For 11 crystals that contain iodine, the table reports the minimum direct gaps. These are calculated values: Elk 10.4.9 was used with LDA throughout. Structural relaxation was done beforehand with PBEsol, and the values here were calculated on those structures. The mean atomic mass depends only on the formula and is listed for reference, not as a calculated result.

```
crystal         structure  minimum direct gap (eV)  mean atomic mass (u)
CsGeI3   cubic perovskite                      0.4                117.25
Mg2AsI                R3m                      0.6                 62.61
ZnHgPI               Pmm2                      1.1                105.96
RbIBr2             P4/mmm                      1.2                 93.04
CaMgAsI              Pmm2                      1.2                 66.55
Ca2PI                R-3m                      1.7                 59.51
NaI             rock salt                      3.4                 74.95
KI              CsCl type                      3.5                 83.00
CsI             rock salt                      3.7                129.91
BaIF               P4/nmm                      3.7                 94.41
LiI             rock salt                      4.3                 66.92
```

The minimum direct gap does not follow the mean atomic mass in any clear way here.